The following table contains the calculated distance to the site's neighbours and change in volume per atom for 14 point defects in crystals that contain germanium. All values were obtained with PBEsol in VASP.

```
crystal,crystal structure,defect,mean distance to neighbours (Å),change in volume (%)
Ba2Ge,Pnma,"Sn-doped, cell of 24 atoms",3.60,1.663
Ca3GeO,Imma,"Si-doped, cell of 30 atoms",3.31,-0.123
Ge2SnTe2Se,P3m1,"I-doped, cell of 24 atoms",3.04,0.866
SiGe2Sn,P3m1,5.56% P,2.51,-0.251
Si5Ge2SnC4,P3m1,"Bi-doped, cell of 36 atoms",2.49,3.830
Si7Ge5,Cm,14.3% Ga,2.43,1.118
Si3Ge,Cm,25% As,2.42,-0.213
Si11Ge,Cm,"P-doped, cell of 36 atoms",2.34,-0.641
Ti3GeC2,P6_3/mmc,5.56% Zr,2.20,1.450
Ge5Sn3,P-43m,16.7% C,2.16,-8.749
Si5Ge3,P-43m,"N-doped, cell of 32 atoms",2.07,-3.265
Si2GeSnO8,Pm,6.25% F,2.03,4.012
Si3GeO8,Cmmm,"B-doped, cell of 48 atoms",1.93,0.756
GeO2,P4_12_12,"Se-doped, cell of 24 atoms",1.85,-0.083
```

The change in volume per atom and the distance to the site's neighbours did not show any consistent trend with respect to each other in this set. The distance to the site's neighbours ranged from 1.85 Å for Se-doped GeO2 to 3.60 Å for Sn-doped Ba2Ge.